Values for mean nearest-neighbour distance and formation energy of 16 crystals of four elements come from PBE calculations run in CP2K 2026.2. Mean atomic masses are from the formulas, not from the runs.

<table>
<tr><th>crystal</th><th>structure</th><th>mean nearest-neighbour distance (Å)</th><th>mean atomic mass (u)</th><th>formation energy (eV/atom)</th></tr>
<tr><td>TaWSi2Ge2</td><td>C2</td><td>2.57</td><td>94</td><td>−0.07</td></tr>
<tr><td>Ga2InBN4</td><td>P3m1</td><td>1.85</td><td>40</td><td>−0.12</td></tr>
<tr><td>Rb2Sn2H5Br</td><td>P4/mmm</td><td>2.46</td><td>49</td><td>−0.13</td></tr>
<tr><td>Al2GaInSb4</td><td>Pmm2</td><td>2.72</td><td>91</td><td>−0.17</td></tr>
<tr><td>InAuSeS</td><td>R3m</td><td>2.75</td><td>106</td><td>−0.19</td></tr>
<tr><td>AuSn2SbSe5</td><td>P3m1</td><td>2.84</td><td>106</td><td>−0.21</td></tr>
<tr><td>AlGaIn2As4</td><td>Cm</td><td>2.54</td><td>78</td><td>−0.31</td></tr>
<tr><td>Al2Ga3As3N2</td><td>Imm2</td><td>2.12</td><td>52</td><td>−0.32</td></tr>
<tr><td>ZnHg2SeS2</td><td>I-4m2</td><td>2.52</td><td>102</td><td>−0.38</td></tr>
<tr><td>Ti2V2NiSi3</td><td>Pm</td><td>2.43</td><td>43</td><td>−0.52</td></tr>
<tr><td>Zr4PdPt3Si4</td><td>Pm</td><td>2.59</td><td>97</td><td>−1.14</td></tr>
<tr><td>CsGaTc2O6</td><td>P4/mmm</td><td>2.01</td><td>49</td><td>−1.29</td></tr>
<tr><td>Zr2Hf4CN5</td><td>Cm</td><td>2.26</td><td>82</td><td>−1.75</td></tr>
<tr><td>HfSi2SnO8</td><td>Imm2</td><td>1.82</td><td>40</td><td>−2.39</td></tr>
<tr><td>Sr2MgWO6</td><td>Fm-3m</td><td>2.12</td><td>48</td><td>−2.78</td></tr>
<tr><td>Sr2ZrNbO6</td><td>P4/m</td><td>2.18</td><td>46</td><td>−3.03</td></tr>
</table>

The mean atomic mass and the mean nearest-neighbour distance tend to move together: higher mean atomic mass, larger mean nearest-neighbour distance. An exception: Al2Ga3As3N2 has a higher mean atomic mass than Ti2V2NiSi3 (52 u, 43 u), and still its mean nearest-neighbour distance is smaller (2.12 Å, 2.43 Å). The mean nearest-neighbour distance ranges from 1.82 Å for HfSi2SnO8 to 2.84 Å for AuSn2SbSe5.